For 6 crystals of four elements, we calculated the band gap on the k-point mesh, volume per atom and maximum atomic spin moment with PBE+U, using VASP 6.6.1. The results are collected in the table that follows. Gaps under 0.1 eV are given as zero. Unlike the other columns, the mean atomic mass requires no calculation of the crystal. The formula alone fixes it.

| crystal | structure | gap on the k-point mesh (eV) | volume per atom (Å³) | mean atomic mass (u) | max. spin moment of an atom (μB) |
|---|---|---|---|---|---|
| NaCrS2O8 | C2/m | 2.69 | 12.84 | 22.26 | 2.92 |
| Mg3NiSi2O8 | Pmc2_1 | 4.45 | 10.58 | 22.55 | 1.81 |
| K2MnNiF7 | Imma | 1.68 | 14.92 | 29.53 | 3.81 |
| NaGa3Co2O8 | Pmna | 1.25 | 10.75 | 34.14 | 3.07 |
| Rb2NaFeF6 | Fm-3m | 4.12 | 15.98 | 36.38 | 4.42 |
| MnFe2Ag3O6 | P-3m1 | 0.00 | 12.93 | 48.85 | 4.31 |

The largest maximum atomic spin moment belongs to Rb2NaFeF6 (4.42 μB), while Mg3NiSi2O8 has the smallest (1.81 μB). As a rule of thumb, the volume per atom follows the maximum atomic spin moment here. A crystal whose maximum atomic spin moment is larger mostly has a volume per atom that is larger. Compare NaGa3Co2O8 and NaCrS2O8: the maximum atomic spin moment is larger for NaGa3Co2O8 (3.07 μB, against 2.92 μB), while the volume per atom is smaller (10.75 Å³, against 12.84 Å³).

Whether every crystal listed here can actually be made is a question these calculations do not answer, and some of them have so far existed only in theory.